Here you find 12 point defects in crystals that contain sulfur, each with its change in volume per atom and distance to the site's neighbours. These numbers come from PET-OMat-S+D3(BJ) calculations run in UPET.

```
crystal   crystal structure                                                                defect  change in volume (%)  mean distance to neighbours (Å)
Zn4CdS5                 R3m                                                                 20% N                  -4.6                            2.303
CuBiSCl2               Cmcm                                                                25% Zr                  -2.3                            2.654
La4Te3S3                R3m                                            Sb-doped, cell of 30 atoms                  -1.1                            3.190
ZrTiS4                P-3m1                      6.25% As, +1% biaxial strain in the (0001) plane                  -0.7                            2.595
Zn2SeS                  R3m                                            Li-doped, cell of 28 atoms                   0.2                            2.419
ZrHf3S8                C2/m                                                              12.5% As                   0.7                            2.746
SnSeS                  P3m1  Sb-doped, −1.2% biaxial strain in the (0001) plane, cell of 27 atoms                   0.9                            2.896
BeS             zinc blende                                                               3.7% As                   1.0                            2.139
HfTiS4                P-3m1                                                                25% Sb                   1.3                            2.566
GaS                P6_3/mmc                                             I-doped, cell of 32 atoms                   2.7                            2.734
ZnS             zinc blende                                                                25% Ag                   3.6                            2.450
W2SeS3                 Pmm2                                                                25% Sb                   7.1                            2.596
```

Knowing the change in volume per atom of a crystal here does not tell you much about its distance to the site's neighbours. The largest distance to the site's neighbours in the table belongs to Sb-doped La4Te3S3, with 3.190 Å, and the smallest to BeS with 3.7% As, with 2.139 Å. Averaged over the 3 crystals that contain zinc, the distance to the site's neighbours is 2.391 Å. For the remaining crystals the mean is 2.680 Å.